**Calculated density, elastic constant C33 and effective electron mass for crystals of two elements**

The density, elastic constant C33 and effective electron mass given below for 12 crystals of two elements come from calculations with LDA in VASP. The column of mean atomic masses is derived from the formulas, not from the calculations.

```
crystal  structure  density (g/cm³)  C33 (GPa)  electron mass (mₑ)  mean atomic mass (u)
SiO2        rutile            4.308      743.0                0.47                  20.0
SiC         P6_3mc            3.259      561.8                0.36                  20.0
BP        wurtzite            3.049      478.8                0.34                  20.9
AlN       wurtzite            3.313      370.6                0.32                  20.5
ZnO       wurtzite            5.911      238.6                0.15                  40.7
MgO       P4_2/mnm            2.783      222.5                0.36                  20.2
AlP       wurtzite            2.388      177.8                0.31                  29.0
SiGe          R-3m            4.005      177.7                0.20                  50.4
CdSe      wurtzite            5.812       90.7                0.05                  95.7
MoS2      P6_3/mmc            5.206       55.5                0.54                  53.4
WS2       P6_3/mmc            7.979       53.8                0.47                  82.7
MoSe2     P6_3/mmc            7.221       53.7                0.49                  84.6
```

As a rule, though not in every case, the crystals with a higher mean atomic mass are those with a lower elastic constant C33. BP and MgO run against this tendency. Although the mean atomic mass of BP is higher, 20.9 u as against 20.2 u, its elastic constant C33 (478.8 GPa) is higher than that of MgO (222.5 GPa). Taken as a group, the 3 crystals that contain silicon average 494.2 GPa in elastic constant C33, against 193.6 GPa for all other entries. SiO2 and MgO have nearly the same mean atomic mass (20.0 u and 20.2 u), yet their elastic constant C33 differs clearly, 743.0 GPa against 222.5 GPa.

With LDA, calculated volumes are usually a little smaller than measured, so the densities come out slightly high.